Calculated band gaps of crystals of space group R3m

Below are the band gaps of 15 crystals of space group R3m. These were computed, not measured. We used PBEsol+D3 as run in GPAW. The geometries came from an earlier relaxation with r2SCAN. No calculation was needed for the mean atomic mass. The formula fixed it.

```
crystal   band gap (eV)  mean atomic mass (u)
GaInSb2           0.000                   107
Ga2SbP            0.000                    73
In2SbP            0.000                    96
ZnInBiTe          0.000                   129
HgZnTe2           0.000                   130
InAlSb2           0.347                    96
Al2SbP            0.383                    52
B2SbP             0.395                    44
B2SbAs            0.657                    55
GaAlAs2           0.862                    62
AlCdAsSe          0.984                    73
MgZnTe2           1.265                    86
MgZnSe2           1.551                    62
MgZnS2            2.328                    38
ZnBeS2            2.738                    35
```

The mean band gap was 1.715 eV for the 3 crystals that contain magnesium. It was 0.530 eV for all other crystals. A larger band gap generally went with a lower mean atomic mass. This was a tendency, not a strict rule. The tendency failed for MgZnTe2 and Al2SbP. MgZnTe2 had a larger band gap (1.265 eV against 0.383 eV). But its mean atomic mass of 86 u was higher than the 52 u of Al2SbP.